### Mean nearest-neighbour distance and density for crystals that contain arsenic

The mean nearest-neighbour distance and density of 11 crystals that contain arsenic in this table come from PET-OMat-S calculations in UPET 0.3.1. Mean atomic mass is fixed by the formula, so it is not a result of these calculations.

```
crystal        structure  mean atomic mass (u)  mean nearest-neighbour distance (Å)  density (g/cm³)
GaIn2SbAsP            Pc                 87.84                                2.574            5.074
AlGa8InAs10          P-4                 72.44                                2.498            4.943
Ga2In2BiSbAs2         Pm                106.21                                2.598            5.753
CdAs2             I4_122                 87.42                                2.568            5.451
Ga4As3P               Pc                 66.83                                2.437            4.817
Na3MnAsCO7        P2_1/m                 24.83                                1.770            3.133
BaCu2As2          I4/mmm                 82.85                                2.666            6.539
Ga3In3As5N            Pm                 78.52                                2.366            5.418
Ga4As2PN              Cm                 59.21                                2.209            5.027
In5As2P2N            R3m                 79.99                                2.485            5.208
TiAl2GaSb2As2       Pmm2                 70.61                                2.589            4.315
```

- The mean nearest-neighbour distance is largest for BaCu2As2, at 2.666 Å, and smallest for Na3MnAsCO7, at 1.770 Å.
- Crystals with a larger mean nearest-neighbour distance mostly have a higher mean atomic mass as well.
- TiAl2GaSb2As2 does not fit this trend. Its mean nearest-neighbour distance is larger than that of In5As2P2N (2.589 Å against 2.485 Å), yet its mean atomic mass is lower (70.61 u against 79.99 u).
- A similar mean nearest-neighbour distance need not mean a similar mean atomic mass. Ga2In2BiSbAs2 has 2.598 Å and 106.21 u, TiAl2GaSb2As2 has 2.589 Å and 70.61 u.